**Table of density, volume per atom, minimum optical phonon frequency and maximum zone-centre phonon frequency without LO shift: crystals that contain zinc**

For 8 crystals that contain zinc, the table shows density, volume per atom, minimum optical phonon frequency and maximum zone-centre phonon frequency without LO shift. These are results of PET-OMAD-S+D3(BJ) calculations run in UPET.

| crystal | structure | density (g/cm³) | volume per atom (Å³) | min. optical phonon at Γ (cm⁻¹) | max. phonon at Γ, no LO shift (cm⁻¹) |
|---|---|---|---|---|---|
| Zn2PCl | P3m1 | 3.933 | 20.8 | 45 | 380.96 |
| MgZnSe2 | P6_3mc | 4.389 | 23.4 | 31 | 342.00 |
| Zn4CdS5 | R3m | 4.509 | 19.7 | 37 | 361.88 |
| MgZnHgS3 | P3m1 | 4.953 | 21.6 | 34 | 377.74 |
| Zn6Se5S | Cm | 5.364 | 21.1 | 46 | 313.06 |
| Zn2TeSe | R3m | 5.764 | 24.3 | 41 | 224.34 |
| Zn5Te3Se2 | I-4m2 | 5.810 | 24.8 | 41 | 227.79 |
| ZnSiN2 | R-3m | 6.052 | 8.3 | 105 | 750.44 |

The volume per atom ranges from 8.3 Å³ for ZnSiN2 to 24.8 Å³ for Zn5Te3Se2. On the whole, the volume per atom is smaller where the maximum zone-centre phonon frequency without LO shift is higher.

Zn2PCl and Zn4CdS5 are an exception. The maximum zone-centre phonon frequency without LO shift of Zn2PCl, 380.96 cm⁻¹, exceeds that of Zn4CdS5, 361.88 cm⁻¹, yet the volume per atom of Zn2PCl is larger: 20.8 Å³ against 19.7 Å³. Taking the 4 crystals that contain selenium, the volume per atom averages 23.4 Å³, against 17.6 Å³ for the remainder.